We calculated the formation energy and mean nearest-neighbour distance of 11 crystals that contain lanthanum with vdW-DF, running the calculations in SIESTA. The table gathers the results.

```
crystal,structure,formation energy (eV/atom),mean nearest-neighbour distance (Å)
LaMg3,Fm-3m,-0.1269,3.28
LaAu,Cmcm,-0.8628,3.21
LiLaAg,P-6m2,-0.1870,2.98
LaZnAg,P-6m2,-0.3643,2.97
LaCuAg,P-6m2,-0.2741,2.90
LaNiAg,P-6m2,-0.2513,2.84
LaAuS2,Pnnm,-1.5654,2.54
LaScO3,I4/mcm,-3.7683,2.18
LaTiO3,I4/mcm,-3.4798,2.14
LaGaO3,I4/mcm,-2.8218,2.12
LaAlO3,I4/mcm,-3.5375,2.07
```

As a rough rule, crystals with a higher formation energy also tend to have a larger mean nearest-neighbour distance. Not every pair follows this rule. LaNiAg has a higher formation energy than LaAu (-0.2513 eV/atom against -0.8628 eV/atom), yet its mean nearest-neighbour distance is smaller: 2.84 Å against 3.21 Å. Start by finding the ends of the range. LaMg3 has the largest mean nearest-neighbour distance in the table, 3.28 Å, and LaAlO3 has the smallest mean nearest-neighbour distance, 2.07 Å.